Table of volume per atom and density for crystals of space group Cmce

The table listed the volume per atom and density of 10 crystals of space group Cmce, calculated with PBE in the unnamed plane-wave code.

\begin{tabular}{lrr}
\hline
crystal & volume per atom (Å³) & density (g/cm³) \\
\hline
K & 76.53 & 0.8 \\
Na & 37.78 & 1.0 \\
In & 30.43 & 6.3 \\
Ge & 21.46 & 5.6 \\
Ga & 20.30 & 5.7 \\
HgH & 18.44 & 9.1 \\
W & 17.04 & 17.9 \\
Si & 16.97 & 2.7 \\
PbO2 & 13.28 & 10.0 \\
Ni & 11.45 & 8.5 \\
\hline
\end{tabular}

A larger volume per atom mostly went together with a lower density. Compared with Si, In had a larger volume per atom, 30.43 Å³ against 16.97 Å³, but a higher density, 6.3 g/cm³ against 2.7 g/cm³, contrary to the tendency. In was the denser of the two even though its volume per atom was larger than that of Si. The reason was that its atoms were heavier on average, 115 u against 28 u. The volume per atom ranged from 11.45 Å³ for Ni to 76.53 Å³ for K.